Crystals of space group Imma: band gap on the k-point mesh and lattice parameter a

Here are band gap on the k-point mesh and lattice parameter a for 9 crystals of space group Imma. The calculations used PBE+U and were carried out in VASP. Zero stands for any gap under 0.1 eV.

<table>
<tr><th>crystal</th><th>gap on the k-point mesh (eV)</th><th>a (Å)</th></tr>
<tr><td>CsInNiF6</td><td>3.7</td><td>7.53</td></tr>
<tr><td>K2GaFeF7</td><td>3.1</td><td>7.69</td></tr>
<tr><td>K2MnCrF7</td><td>2.8</td><td>7.75</td></tr>
<tr><td>Ba2ScFeO5</td><td>2.7</td><td>5.96</td></tr>
<tr><td>RbMgVF6</td><td>2.4</td><td>7.30</td></tr>
<tr><td>RbMnInF6</td><td>2.3</td><td>7.66</td></tr>
<tr><td>AlCoHgO4</td><td>1.6</td><td>5.99</td></tr>
<tr><td>VCoRhO4</td><td>1.2</td><td>6.03</td></tr>
<tr><td>CrCoAgO4</td><td>0.0</td><td>5.95</td></tr>
</table>

The lattice parameter a ranges from 5.95 Å for CrCoAgO4 to 7.75 Å for K2MnCrF7. Where the band gap on the k-point mesh is larger, the lattice parameter a is usually larger too. CsInNiF6 and K2MnCrF7 run against this tendency. The band gap on the k-point mesh of CsInNiF6 is larger, at 3.7 eV against 2.8 eV. Yet its lattice parameter a is smaller, at 7.53 Å against 7.75 Å. The 5 crystals that contain fluorine have a mean lattice parameter a of 7.59 Å. The others have a mean of 5.98 Å.